This table holds calculated density of states near the Fermi level and volume per atom for 21 crystals of four elements. The calculations used PBE and were run in VASP 6.6.1.

| crystal | DOS within 0.2 eV of the Fermi level (states/eV per atom) | volume per atom (Å³) |
|---|---|---|
| Li2TaZnO4 (P-6m2) | 0.082 | 11.36 |
| MgGeAsP (R3m) | 0.342 | 24.52 |
| LaYNi2Se6 (P4/mmm) | 0.593 | 21.57 |
| KScRu2O6 (Amm2) | 0.633 | 12.21 |
| Cu3Au2PdSn2 (Pm) | 0.289 | 16.71 |
| Al2CuIrRu2 (P4/mmm) | 1.033 | 13.43 |
| TiTaVC (R3m) | 1.011 | 13.86 |
| Al2Ga3As4N (R3m) | 0.073 | 21.29 |
| ZrHf2CN2 (P3m1) | 0.278 | 12.16 |
| TaNb4C2N3 (P-6m2) | 0.448 | 11.18 |
| MgZr2TiBi2 (Immm) | 0.658 | 23.06 |
| AlNiIrRu (R3m) | 1.179 | 13.60 |
| HfW2MoN4 (P3m1) | 0.353 | 10.58 |
| InCu3PdBi (P-6m2) | 0.322 | 17.63 |
| HfTiSi2Ge2 (F222) | 0.350 | 16.17 |
| Ta2WSi4Ge (Pmm2) | 0.494 | 15.74 |
| Ti2Ta2NbC5 (R3m) | 0.310 | 10.85 |
| HfCoNi2Si4 (Pm) | 0.518 | 13.77 |
| Pt2Te2SeS (Pm) | 0.289 | 22.74 |
| NiAgPt2Si4 (Pm) | 0.366 | 15.13 |
| FeCo2Ni2Ru (Pm) | 1.338 | 11.58 |

The volume per atom ranges from 10.58 Å³ for HfW2MoN4 to 24.52 Å³ for MgGeAsP. Knowing the volume per atom of a crystal here says little about its density of states near the Fermi level. Mean volume per atom: 12.01 Å³ for the 4 crystals that contain carbon, 16.53 Å³ for the rest. LaYNi2Se6 and Al2Ga3As4N are close in volume per atom (21.57 Å³, 21.29 Å³) but not in density of states near the Fermi level (0.593 states/eV per atom, 0.073 states/eV per atom).